For 17 crystals that contain oxygen, we calculated the band gaps with revPBE as implemented in SIESTA 5.4.2. The crystal structures had been relaxed beforehand with a different method, PBEsol. The mean atomic mass follows from the formula alone and does not come from the calculations. Band gaps calculated with revPBE are usually smaller than measured ones.

```
crystal	structure	band gap (eV)	mean atomic mass (u)
TaPb2AsO6	Amm2	0.885	76.63
Ta2O5	Pmmn	2.123	63.13
TaSbO4	Cmmm	0.927	61.12
WSnO5	I4mm	2.094	54.65
NbWO5	I4mm	0.000	50.96
Sr2HfTiO6	I4/m	2.782	49.76
HfTiO4	P2_12_12	2.724	48.39
Zr3HfO8	P4/mmm	3.394	48.35
Si2As2O	Cmc2_1	1.149	44.40
CaFeSO	P6_3mc	0.000	36.00
NbFeO4	Cmmm	0.000	35.46
Co3O4	Fd-3m	0.291	34.40
ZrTiO4	C2/m	2.704	33.85
TiGe2O6	C2	4.063	32.12
SiGe3O8	Cmmm	2.189	31.16
TiNbV2O8	Cmmm	0.000	30.89
Si3GeO8	P-4	5.766	23.74
```

We find no clear link between the band gap and the mean atomic mass in this set. For the 3 crystals that contain germanium, the mean band gap is 4.006 eV. The remaining crystals average 1.362 eV.